# Density of states near the Fermi level and formation energy of crystals that contain rhodium

10 crystals that contain rhodium. Columns: density of states near the Fermi level and formation energy. Values calculated with PBEsol, run in Quantum ESPRESSO.

```
crystal,DOS within 0.2 eV of the Fermi level (states/eV per atom),formation energy (eV/atom)
Pt3Rh (Cmmm),1.814,0.00
BaSrRh4Ge4 (C2/m),0.286,-0.78
Co3Rh2 (Fmmm),1.595,0.26
MgRh (CsCl type),0.629,-0.39
TiCo3Rh3Mo (P-4m2),0.761,-0.27
Ga2RhRu (P4/mmm),0.352,-0.55
AlRhRu (Cmcm),1.067,-0.21
AuRhPb4 (I422),0.514,-0.06
Nb2GaRh (Pmmm),0.607,-0.42
RhPb2 (I4/mcm),0.544,-0.09
```

Where the density of states near the Fermi level is higher, the formation energy is mostly higher too. MgRh and AuRhPb4 go against the trend. Density of states near the Fermi level: 0.629 states/eV per atom and 0.514 states/eV per atom. Formation energy: −0.39 eV/atom and −0.06 eV/atom, so the formation energy of MgRh is lower. Of all entries, Pt3Rh has the highest density of states near the Fermi level and BaSrRh4Ge4 the lowest (1.814 states/eV per atom and 0.286 states/eV per atom).